**Results for crystals that contain cobalt: elastic constant C44, elastic constant C33 and density**

We calculated the elastic constant C44, elastic constant C33 and density of 14 crystals that contain cobalt with PBEsol, using VASP 6.6.1, and collect the results here.

| crystal | C44 (GPa) | C33 (GPa) | density (g/cm³) |
|---|---|---|---|
| TiCo6W (P-6m2) | 125.5 | 535 | 11.015 |
| Co4Si3Ge (R3) | 114.7 | 385 | 7.483 |
| Co3PtSi4 (R3) | 83.5 | 382 | 8.764 |
| Co2NiPt (P4/mmm) | 158.6 | 351 | 13.181 |
| TaAlCoPt (P4mm) | 139.9 | 345 | 14.026 |
| LuYCo6B4 (P6/mmm) | 146.6 | 338 | 8.790 |
| ZrTiCo2P2 (P-4m2) | 95.0 | 326 | 6.292 |
| YCo2Si2 (I4/mmm) | 118.4 | 253 | 6.146 |
| NaCoO2 (R-3m) | 76.7 | 227 | 5.100 |
| MnCdCoSi (P4mm) | 88.1 | 220 | 8.169 |
| Ti2Al5Co (P4/mmm) | 101.6 | 213 | 4.136 |
| CoF2 (rutile) | 37.4 | 201 | 4.757 |
| CoBi (NiAs type) | 82.1 | 200 | 12.330 |
| ZnCoTe2 (P-3m1) | 39.4 | 121 | 8.051 |

Crystals with a higher elastic constant C44 mostly have a higher elastic constant C33 as well, though the trend is not strict. Compare YCo2Si2 and Co3PtSi4. The elastic constant C44 is higher for YCo2Si2 (118.4 GPa against 83.5 GPa), but the elastic constant C33 of YCo2Si2 is lower (253 GPa against 382 GPa), contrary to the trend.

Comparing LuYCo6B4 with Co4Si3Ge gives a further exception. The elastic constant C44 is higher for LuYCo6B4 (146.6 GPa against 114.7 GPa), but the elastic constant C33 of LuYCo6B4 is lower (338 GPa against 385 GPa). Averaged over the 3 crystals that contain platinum, the elastic constant C44 is 127.3 GPa. For the rest of the table it is 93.2 GPa.